**Crystals that contain gadolinium, calculated maximum atomic spin moments**

This record gives calculated maximum atomic spin moments for 12 crystals that contain gadolinium. The calculations were run in PySCF with PBE. All calculations used structures previously relaxed at the PBEsol level. Unlike the other columns, the mean atomic mass came directly from the composition.

```
crystal                mean atomic mass (u)  max. spin moment of an atom (μB)
Gd2SeO2 (P-3m1)                       85.09                              6.99
GdYN2 (P-6m2)                         68.54                              6.99
Gd2O3 (P6/mmm)                        72.50                              7.01
LaGdPt4 (F-43m)                      179.41                              7.13
GdRh3B (Pm-3m)                        95.36                              7.04
GdAs (rock salt)                     116.09                              6.97
GdPtBi (half-Heusler)                187.10                              7.04
Gd2O3 (P-3m1)                         72.50                              6.99
GdP (rock salt)                       94.11                              7.06
GdCo3B2 (P6/mmm)                      59.28                              7.14
Gd2O3 (P-4m2)                         72.50                              6.99
GdB6 (Pm-3m)                          31.73                              7.00
```

The upper end of the maximum atomic spin moment range was 7.14 μB, for GdCo3B2. The lower end was 6.97 μB, for GdAs. The data showed no consistent trend between the maximum atomic spin moment and the mean atomic mass. A mean maximum atomic spin moment of 7.00 μB was found for the 4 crystals that contain oxygen, compared with 7.05 μB for the remainder.